Below are 9 crystals of space group P4mm that contain oxygen. Their lattice parameter a and band gap come from calculations with LDA in CP2K.

| crystal | a (Å) | band gap (eV) |
|---|---|---|
| CuSn3O4 | 3.778 | 0.0 |
| ZrTiGe2O6 | 3.821 | 1.3 |
| ZrTiPb2O6 | 3.958 | 1.6 |
| CdSn5O6 | 3.790 | 0.0 |
| CoAsO3 | 3.540 | 0.0 |
| ZrTiSn2O6 | 3.908 | 0.9 |
| ScBiO3 | 3.807 | 1.1 |
| CoBiO3 | 3.670 | 0.0 |
| GaCuO2 | 3.859 | 0.0 |

ZrTiPb2O6 has the largest lattice parameter a in the table, at 3.958 Å. CoAsO3 has the smallest lattice parameter a, at 3.540 Å. Crystals with a larger lattice parameter a mostly have a larger band gap as well. This is a trend, not a strict rule. ZrTiSn2O6 and ZrTiGe2O6 go against this trend. The lattice parameter a of ZrTiSn2O6 is larger (3.908 Å against 3.821 Å). But its band gap is smaller (0.9 eV against 1.3 eV). GaCuO2 and ScBiO3 are also an exception. GaCuO2 has the larger lattice parameter a (3.859 Å against 3.807 Å), but its band gap is smaller (0.0 eV against 1.1 eV). We can follow one element down its group: ZrTiGe2O6 3.821 Å, ZrTiSn2O6 3.908 Å, ZrTiPb2O6 3.958 Å. The lattice parameter a grows from each crystal to the next.